Calculated band gaps are given here for 6 crystals of space group Fm-3m. The method is RPBE, and the program is VASP 6.6.1. Relaxation of the structures was done separately, with PBEsol. No calculation enters the mean atomic mass. It is fixed by the composition.

| crystal | band gap (eV) | mean atomic mass (u) |
|---|---|---|
| Cs2SnBr6 | 1.48 | 96 |
| Cs2AuAsBr6 | 0.00 | 102 |
| Cs2AuAsI6 | 0.00 | 130 |
| Cs2YAgCl6 | 3.99 | 68 |
| ZrGa12 | 0.00 | 71 |
| Na2PtH6 | 3.71 | 27 |

A higher mean atomic mass mostly goes with a smaller band gap. This is a tendency, not a strict rule. Compare Cs2SnBr6 with ZrGa12. The mean atomic mass of Cs2SnBr6 is higher: 96 u against 71 u. The band gap of Cs2SnBr6 is larger: 1.48 eV against 0.00 eV. RPBE tends to give band gaps below the measured values. Calculations of this kind do not show whether all of these crystals can be made. Some of them exist only on paper.